Minimum direct gaps of crystals that contain selenium

For 9 crystals that contain selenium, HSEsol calculations in VASP yield the minimum direct gaps shown in the table. The crystal structures come from an earlier relaxation with rev-vdW-DF2. The formula alone sets the mean atomic mass, so this column is not a calculated result.

| crystal | minimum direct gap (eV) | mean atomic mass (u) |
|---|---|---|
| Mo4Te5SeS2 (P3m1) | 0.2 | 97.1 |
| MgPbSeS (Pm) | 0.5 | 85.6 |
| ZnSnSe2 (P-6m2) | 0.8 | 85.5 |
| In3GeSbSe7 (P3m1) | 1.0 | 91.0 |
| GaInSe2 (P3m1) | 1.0 | 85.6 |
| Sc2Ge2Se5 (P-3m1) | 1.1 | 70.0 |
| Ga4In4Se7S (Pm) | 1.2 | 82.7 |
| Sc3GeSbSe7 (P3m1) | 1.3 | 73.5 |
| Zr2Sn2Se7S (P3m1) | 1.4 | 83.7 |

In general, where the mean atomic mass is higher, the minimum direct gap is smaller. Compare Zr2Sn2Se7S and Sc2Ge2Se5. The mean atomic mass of Zr2Sn2Se7S is higher, 83.7 u against 70.0 u, yet its minimum direct gap of 1.4 eV is larger than the 1.1 eV of Sc2Ge2Se5. At 1.4 eV, the minimum direct gap of Zr2Sn2Se7S is the largest in the set. Mo4Te5SeS2 has the smallest, 0.2 eV.